For 9 films that contain bismuth we calculated mean nearest-neighbour distance, work function, surface energy and density of states near the Fermi level with PBEsol, using VASP, and collected the results in the table.

| crystal | crystal structure | film | mean nearest-neighbour distance (Å) | work function (eV) | surface energy (J/m²) | DOS within 0.2 eV of the Fermi level (states/eV per atom) |
|---|---|---|---|---|---|---|
| InNi2Bi(100) | Pmn2_1 | 8.1 Å | 2.5551 | 4.33 | 1.04 | 0.7 |
| PdPtBiSb(11-20) | P3m1 | 6.3 Å | 2.6757 | 4.58 | 0.89 | 0.5 |
| Zr2GaBi(010) | Amm2 | 5.9 Å | 2.7928 | 3.87 | 1.65 | 1.1 |
| ScBi(001) | rock salt | 14.9 Å | 2.9287 | 4.20 | 0.58 | 0.2 |
| SrHfBiSb(11-20) | R3m | 6.4 Å | 2.9651 | 3.60 | 0.86 | 0.9 |
| LuBi(001) | rock salt | 12.3 Å | 3.0349 | 4.13 | 0.58 | 0.2 |
| SnBi(100) | I-4m2 | 12.4 Å | 3.1035 | 3.98 | 0.32 | 0.5 |
| PbBi(010) | P2_1/m | 4.5 Å | 3.1295 | 3.85 | 0.30 | 0.4 |
| NaBi(110) | P4/mmm | 9.6 Å | 3.2515 | 3.15 | 0.32 | 0.4 |

The surface energy and the mean nearest-neighbour distance tend to move in opposite directions: a higher surface energy usually comes with a smaller mean nearest-neighbour distance. The tendency does not hold for Zr2GaBi(010) and InNi2Bi(100). The surface energy of Zr2GaBi(010) is higher, at 1.65 J/m² against 1.04 J/m², but its mean nearest-neighbour distance is larger: 2.7928 Å against 2.5551 Å. The highest surface energy in the table belongs to Zr2GaBi(010), at 1.65 J/m². At the other end is PbBi(010), with 0.30 J/m².